# Table of Poisson's ratio, transverse speed of sound and volume per atom for crystals of two elements

Each row is one of 8 crystals of two elements. The columns hold Poisson's ratio, transverse speed of sound and volume per atom. The values come from LDA calculations run in VASP 6.6.1.

```
crystal     structure  Poisson's ratio  transverse speed of sound (km/s)  volume per atom (Å³)
Cd2Ge    antifluorite             0.42                              1.18                  22.0
PbTe        rock salt             0.26                              1.85                  32.7
InP       zinc blende             0.29                              2.64                  24.8
AlAs      zinc blende             0.27                              3.29                  22.5
Al2Co            Cmmm             0.32                              3.59                  12.2
WO3            P4/nmm             0.28                              3.88                  13.7
Si3Ge            R-3m             0.23                              4.35                  20.3
NbO             Pm-3m             0.26                              4.69                  12.3
```

Crystals with a higher transverse speed of sound mostly have a smaller volume per atom. InP and Cd2Ge are one exception to this. The transverse speed of sound of InP is higher (2.64 km/s against 1.18 km/s). Its volume per atom is larger (24.8 Å³ against 22.0 Å³). The volume per atom ranges from 12.2 Å³ for Al2Co to 32.7 Å³ for PbTe.